# Results for crystals of three elements: elastic constant C33, bulk modulus and volume per atom

For 14 crystals of three elements, the table gives the elastic constant C33, bulk modulus and volume per atom, all calculated in Quantum ESPRESSO at the PBEsol level.

| crystal | structure | C33 (GPa) | bulk modulus (GPa) | volume per atom (Å³) |
|---|---|---|---|---|
| NbCo2Rh | P4/mmm | 410 | 269.88 | 12.467 |
| GaIn2N3 | I4/mmm | 290 | 186.18 | 11.663 |
| GaAuO2 | R-3m | 463 | 176.16 | 11.976 |
| LaB2C2 | P4/mbm | 226 | 173.15 | 11.328 |
| InAlN2 | P-4m2 | 223 | 166.75 | 12.737 |
| LiTaO3 | R3c | 273 | 128.95 | 10.497 |
| HfSnSe | P4/nmm | 234 | 108.33 | 21.049 |
| Ca2BeN2 | I4/mmm | 228 | 92.52 | 14.183 |
| KTlO2 | R-3m | 127 | 82.71 | 15.540 |
| Al2SbAs | P3m1 | 127 | 60.89 | 25.908 |
| Al4Sb3As | P3m1 | 119 | 56.85 | 27.523 |
| Hg4Se3S | P-4m2 | 63 | 53.64 | 28.027 |
| HgZnTe2 | P-4m2 | 61 | 46.28 | 31.178 |
| KZnSb | P4/nmm | 38 | 27.43 | 27.684 |

The elastic constant C33 ranges from 38 GPa for KZnSb up to 463 GPa for GaAuO2. On the whole, a higher elastic constant C33 goes along with a higher bulk modulus in this table. Not every pair fits. The elastic constant C33 of LiTaO3 is higher than that of LaB2C2 (273 GPa against 226 GPa), and still the bulk modulus of LiTaO3 is lower (128.95 GPa against 173.15 GPa). HfSnSe and InAlN2 also go against the trend. HfSnSe has the higher elastic constant C33 (234 GPa against 223 GPa), yet its bulk modulus is lower (108.33 GPa against 166.75 GPa). For the 3 crystals that contain antimony, the mean elastic constant C33 comes to 95 GPa. The remaining crystals average 236 GPa.